The table lists density of states near the Fermi level and change in volume per atom for 14 point defects in crystals that contain barium. All values were calculated with HSE06 in the unnamed code.

```
crystal,crystal structure,defect,DOS within 0.4 eV of the Fermi level (states/eV per atom),change in volume (%)
BaZnPdSb2,P4/nmm,"P-doped, cell of 30 atoms",0.23,-1.54
BaCo2Ge2,I4/mmm,10% Zn,0.29,1.69
BaMg2Ge2,I4/mmm,"Pb-doped, cell of 25 atoms",0.30,2.05
Ba3Zn2Au2P4,P-3m1,"Ag-doped, cell of 44 atoms",0.06,0.23
Ba2Nb5O9,P4/mmm,"Sb-doped, cell of 32 atoms",0.16,4.01
Ba3TiTa2O9,P-3m1,"Cl-doped, cell of 45 atoms",0.22,2.79
BaAg2Ge2,I4/mmm,10% Ga,0.32,0.22
BaSi2,P6/mmm,"K-doped, cell of 36 atoms",0.45,-0.35
Ba5Ga5Sn,P-6m2,"Hf-doped, cell of 33 atoms",0.28,-3.41
Ba2IrO4,I4/mmm,"In-doped, cell of 35 atoms",0.24,2.27
BaCu4As2,R-3m,"Sn-doped, cell of 28 atoms",0.16,2.10
BaRuO3,P6_3/mmc,"Sb-doped, cell of 30 atoms",0.36,2.60
Ba6NO3F2,C2/m,"La-doped, cell of 36 atoms",0.21,-1.33
BaMgAgGe2,I-4m2,"As-doped, cell of 25 atoms",0.21,0.05
```

The density of states near the Fermi level does not follow the change in volume per atom in any clear way. The density of states near the Fermi level of K-doped BaSi2 is the highest here, at 0.45 states/eV per atom. That of Ag-doped Ba3Zn2Au2P4 is the lowest, at 0.06 states/eV per atom.